The values of mean nearest-neighbour distance and elastic constant C12 shown here for 8 crystals of space group P-6m2 were obtained from calculations with EAM, run in LAMMPS.

```
crystal,mean nearest-neighbour distance (Å),C12 (GPa)
FeNi9,2.4877,139.6
Fe9Ni,2.5468,128.3
TaCo6W,2.5602,387.8
Fe3Pd,2.5700,127.1
FePt9,2.6764,247.8
TiTaCu2,2.6973,173.6
FePd9,2.7037,170.3
NiAg3,2.7392,97.1
```

In elastic constant C12, the table spans from NiAg3, at 97.1 GPa, up to TaCo6W, at 387.8 GPa. Within this set, there is no evident tendency linking elastic constant C12 with mean nearest-neighbour distance. Of the crystals in the table, 3 contain nickel. Their mean elastic constant C12 is 121.7 GPa, against 221.3 GPa for the others.